Calculated with PBE in GPAW 26.7.0, the mean nearest-neighbour distance and minimum direct gap of 9 films that contain phosphorus are summarized in the following table.

| crystal | crystal structure | film | mean nearest-neighbour distance (Å) | minimum direct gap (eV) |
|---|---|---|---|---|
| Na3P(0001) | P6_3/mmc | 4.4 Å | 2.8942 | 0.458 |
| Sr3Ca6BiAs2P3(110) | – | 9 Å, As at the surface | 2.8926 | 0.393 |
| AlIn2P3(11-20) | P3m1 | 6.2 Å | 2.4529 | 0.825 |
| CaHfPN(11-20) | R3m | 3.5 Å | 2.2355 | 1.947 |
| Al3SbAsP(11-20) | P3m1 | 4.1 Å | 2.4047 | 1.960 |
| CdP2(010) | Pna2_1 | 11.0 Å | 2.3338 | 0.883 |
| Al3PN2(110) | Cmc2_1 | 10.1 Å | 1.9622 | 2.500 |
| Al3As2P(110) | – | 12 Å, P at the surface | 2.4139 | 1.528 |
| Al2GaP3(100) | I-4m2 | 5.8 Å | 2.3642 | 0.666 |

Among the crystals listed, the largest minimum direct gap is found for Al3PN2(110), at 2.500 eV, while Sr3Ca6BiAs2P3(110) has the smallest, at 0.393 eV. With few exceptions, the mean nearest-neighbour distance is smaller where the minimum direct gap is larger. One departure from this trend involves Al3SbAsP(11-20) and CdP2(010): although the minimum direct gap of Al3SbAsP(11-20) is larger (1.960 eV versus 0.883 eV), its mean nearest-neighbour distance, 2.4047 Å, is larger than that of CdP2(010), 2.3338 Å.